This page gives calculated maximum gap near the Fermi level and outward shift of the neighbours for 16 point defects in crystals that contain silicon. The calculations were done in the unnamed code at the PBEsol level.

| crystal | crystal structure | defect | max. gap near the Fermi level (eV) | mean outward shift of neighbours (Å) |
|---|---|---|---|---|
| ZrSiC2 | R3m | Si vacancy, cell of 63 atoms | 0.66 | 0.5 |
| Si3Sn9O16 | C222 | O vacancy (site 5 of 6), cell of 27 atoms | 1.03 | 0.4 |
| ScInSi2O7 | C2 | Si vacancy, cell of 32 atoms | 2.79 | 0.4 |
| Tl2SiF6 | Fm-3m | Tl vacancy, cell of 35 atoms | 4.58 | 0.3 |
| Mg4Si2GeSnN8 | P1 | Mg-on-Si antisite (site 2 of 2), cell of 32 atoms | 2.58 | 0.2 |
| MgSiN2 | Pna2_1 | Si vacancy, cell of 31 atoms | 3.00 | 0.2 |
| Si2GeSnO8 | C2 | Ge-on-Si antisite, cell of 24 atoms | 3.21 | 0.1 |
| Si3Ge3N8 | P-6 | Ge vacancy, cell of 41 atoms | 2.47 | 0.0 |
| ZrHfSi2O8 | I-4m2 | Zr-on-Hf antisite, cell of 48 atoms | 4.78 | 0.0 |
| ZrHf2Si3N8 | P1 | N vacancy (site 8 of 8), cell of 27 atoms | 1.08 | -0.1 |
| SiCO4 | P2 | O vacancy (site 3 of 6), cell of 35 atoms | 3.68 | -0.2 |
| SiO2 | C2 | O vacancy (site 2 of 5), cell of 35 atoms | 4.68 | -0.2 |
| Si2N2O | Cmc2_1 | O vacancy, cell of 39 atoms | 4.35 | -0.2 |
| SiS2 | I-42d | S vacancy, cell of 23 atoms | 2.67 | -0.3 |
| In2CdSiAs4 | I-42m | As vacancy, cell of 31 atoms | 0.22 | -0.3 |
| TiSiC2 | R3m | C-on-Ti antisite, cell of 64 atoms | 0.84 | -0.4 |

In terms of maximum gap near the Fermi level, the As vacancy in In2CdSiAs4 sits at the low end with 0.22 eV and the Zr-on-Hf antisite in ZrHfSi2O8 at the high end with 4.78 eV. In this table the outward shift of the neighbours and the maximum gap near the Fermi level do not seem to be related in any clear way.